**Point defects in crystals that contain lithium: calculated maximum gap near the Fermi level and distance to the site's neighbours**

The table lists the maximum gap near the Fermi level and distance to the site's neighbours of 11 point defects in crystals that contain lithium. All values were calculated with PBE in Quantum ESPRESSO.

```
crystal       crystal structure                      defect  max. gap near the Fermi level (eV)  mean distance to neighbours (Å)
Li3LaSbP                   P3m1                    8.33% Mg                                 0.3                            2.932
LiRuF6                      R-3  Ir-doped, cell of 32 atoms                                 0.7                            1.911
Li2NbMn3O8                 C2/m  Ge-doped, cell of 28 atoms                                 0.8                            1.968
NaLi4Ag3S4                P-43m                      25% Pb                                 1.2                            2.915
Li2NbBiO6                    R3  Hf-doped, cell of 40 atoms                                 1.5                            2.111
Li6MoGeO8                    P2                     6.25% F                                 1.6                            2.144
NaLiSi2Ge2N6                 Cm                     5.56% C                                 2.0                            1.875
RbLi2H3                   P-3m1                    12.5% Mg                                 2.5                            2.077
LiScBi2O7                    C2                     14.3% N                                 2.6                            2.232
Li2MgPbP2O8                 P-3                     12.5% N                                 2.9                            1.660
NaLiTaNbO6                   R3  Zn-doped, cell of 40 atoms                                 2.9                            2.256
```

The maximum gap near the Fermi level and the distance to the site's neighbours do not appear to be related in any clear way in these data.